**Volume per atom and density for crystals of space group R-3m**

I calculated the volume per atom and density for 7 crystals of space group R-3m with PBE+D2, using Quantum ESPRESSO, and list the results below. I did not calculate the mean atomic mass. It follows from the chemical formula.

```
crystal  volume per atom (Å³)  density (g/cm³)  mean atomic mass (u)
Sb2Te3                   32.1             6.48                125.26
GeSnTe2                  28.3             6.56                111.63
GeSnSe2                  23.8             6.09                 87.32
MgCl2                    22.8             2.31                 31.74
MnCl2                    22.7             3.07                 41.95
GeSnS2                   21.4             4.96                 63.86
C                         8.8             2.27                 12.01
```

At the top end of volume per atom is Sb2Te3 with 32.1 Å³. At the bottom end is C with 8.8 Å³. As a rule, a higher mean atomic mass goes with a larger volume per atom in this table, with some exceptions. GeSnS2 and MgCl2 go against this: GeSnS2 has the higher mean atomic mass of the two (63.86 u against 31.74 u), yet its volume per atom is smaller (21.4 Å³ against 22.8 Å³). Replacing one element by the next in its group raises the volume per atom at every step (GeSnS2 21.4 Å³, GeSnSe2 23.8 Å³, GeSnTe2 28.3 Å³).